### Calculated minimum direct gaps of crystals that contain oxygen

For this exercise I calculated the minimum direct gaps of 11 crystals that contain oxygen with HSEsol, running VASP 6.6.1, and collected the results in the table below. For the structures themselves I relied on a prior relaxation with r2SCAN+D3(BJ). The formula alone fixes the mean atomic mass, so this column does not depend on the calculations.

```
crystal           mean atomic mass (u)  minimum direct gap (eV)
W4Se5O3 (Cm)                      98.2                     1.64
CaHg2SnO5 (P3m1)                  71.1                     0.33
SnO (Pmn2_1)                      67.4                     2.70
SnO (P4/nmm)                      67.4                     2.56
ZnCdSnO3 (P4mm)                   57.4                     1.43
Cd2SO4 (P2/c)                     45.8                     3.45
Zn2SO4 (P2/c)                     32.4                     4.34
Cu2SO4 (P2/c)                     31.9                     2.61
V2O5 (P2_1/m)                     26.0                     3.16
V2O5 (Pmmn)                       26.0                     3.57
ScHO2 (Cmc2_1)                    19.5                     6.22
```

The largest minimum direct gap in the table belongs to ScHO2 (6.22 eV), the smallest to CaHg2SnO5 (0.33 eV). I see a tendency for mean atomic mass and minimum direct gap to move in opposite directions, with some exceptions. There are exceptions, such as Zn2SO4 and V2O5 (P2_1/m): Zn2SO4 has the higher mean atomic mass (32.4 u against 26.0 u), yet its minimum direct gap is larger (4.34 eV against 3.16 eV).